The table lists the substitution energy and change in volume per atom of 9 silicon-doped crystals, calculated with PBE in the unnamed plane-wave code.

```
crystal	crystal structure	defect	substitution energy (eV)	change in volume (%)
Zr3Hf3N4O6	Cm	Si-doped, cell of 32 atoms	6.0	0.601
YSc5In2N8	R3m	Si-doped, cell of 48 atoms	4.8	4.398
Mg3BN3	P6_3/mmc	Si-doped, cell of 56 atoms	2.7	1.188
Ga4In3As2P5	Cm	Si-doped, cell of 28 atoms	1.5	-0.339
Cd3As2	P4_2/nmc	Si-doped, cell of 40 atoms	1.2	-0.537
BSb	zinc blende	Si-doped, cell of 32 atoms	1.2	2.770
In2Te2S	Cm	Si-doped, cell of 30 atoms	1.2	-0.321
YbBiSb	Amm2	Si-doped, cell of 36 atoms	0.9	-0.945
CrNiAs	P-62m	Si-doped, cell of 27 atoms	-0.5	-1.297
```

The largest change in volume per atom in the table is that of Si-doped YSc5In2N8, 4.398 %, and the smallest is that of Si-doped CrNiAs, -1.297 %. The change in volume per atom and the substitution energy tend to increase together: crystals with a larger change in volume per atom mostly have a higher substitution energy. The trend is broken by Si-doped BSb and Si-doped Zr3Hf3N4O6. With 2.770 %, Si-doped BSb has a larger change in volume per atom than Si-doped Zr3Hf3N4O6 with 0.601 %, but the substitution energy of Si-doped BSb (1.2 eV) is lower than that of Si-doped Zr3Hf3N4O6 (6.0 eV). The mean change in volume per atom is 2.062 % for the 3 crystals that contain nitrogen and -0.111 % for all other crystals in the table. The energies listed are for neutral defects, where atoms are exchanged with the pure elements.